### Density, maximum atomic spin moment and degree of spin polarisation near the Fermi level for a set of crystals of space group P6_3/mmc

This table gives calculated values of the density, maximum atomic spin moment and degree of spin polarisation near the Fermi level for 6 crystals of space group P6_3/mmc. All values come from PBEsol calculations run in the unnamed code.

| crystal | density (g/cm³) | max. spin moment of an atom (μB) | degree of spin polarisation (%) |
|---|---|---|---|
| Co3Mo | 10.221 | 0.3 | 0 |
| MnRuGe | 9.602 | 2.6 | 10 |
| InNi3 | 9.659 | 0.2 | 39 |
| AlNi3 | 7.723 | 0.2 | 42 |
| Mn3Si | 7.330 | 1.3 | 44 |
| Mn3Ga | 8.589 | 1.0 | 62 |

- The density ranges from 7.330 g/cm³ for Mn3Si to 10.221 g/cm³ for Co3Mo.
- On the whole, the degree of spin polarisation near the Fermi level falls as the density rises: where the density is higher, the degree of spin polarisation near the Fermi level is mostly lower.
- One exception is InNi3, whose density of 9.659 g/cm³ is higher than the 9.602 g/cm³ of MnRuGe, whilst its degree of spin polarisation near the Fermi level, 39 %, is higher than 10 %.
- MnRuGe and InNi3 have nearly the same density (9.602 g/cm³ and 9.659 g/cm³), but their degree of spin polarisation near the Fermi level differs clearly: 10 % against 39 %.